### Calculated surface energy and mean nearest-neighbour distance of films with (001) faces

PET-OMAD-S calculations in UPET give the surface energy and mean nearest-neighbour distance shown below for 11 films with (001) faces.

| crystal | crystal structure | film | surface energy (J/m²) | mean nearest-neighbour distance (Å) |
|---|---|---|---|---|
| NiSi(001) | Pnma | 8.4 Å | 1.980 | 2.25 |
| Cu5Pt(001) | P2/m | 12.5 Å | 1.764 | 2.52 |
| HfSi(001) | Pnma | 10.4 Å | 2.328 | 2.55 |
| PtSn4(001) | Ccce | 9.6 Å | 0.772 | 2.68 |
| Pt(001) | fcc | 5.9 Å | 2.064 | 2.71 |
| Al(001) | fcc | 10.0 Å | 1.074 | 2.84 |
| Ag(001) | fcc | 12.2 Å | 1.159 | 2.85 |
| ScSb(001) | rock salt | 11.8 Å | 0.625 | 2.86 |
| Te(001) | Pm-3m | 9.6 Å | 0.094 | 3.00 |
| InBi(001) | P4/nmm | 9.7 Å | 0.235 | 3.05 |
| Mg(001) | fcc | 6.8 Å | 0.726 | 3.15 |

A higher surface energy mostly goes with a smaller mean nearest-neighbour distance. This does not hold for HfSi(001) and NiSi(001). Although HfSi(001) has the higher surface energy (2.328 J/m² against 1.980 J/m²), its mean nearest-neighbour distance of 2.55 Å is larger than the 2.25 Å of NiSi(001). Values of mean nearest-neighbour distance run from 2.25 Å (NiSi(001)) up to 3.15 Å (Mg(001)).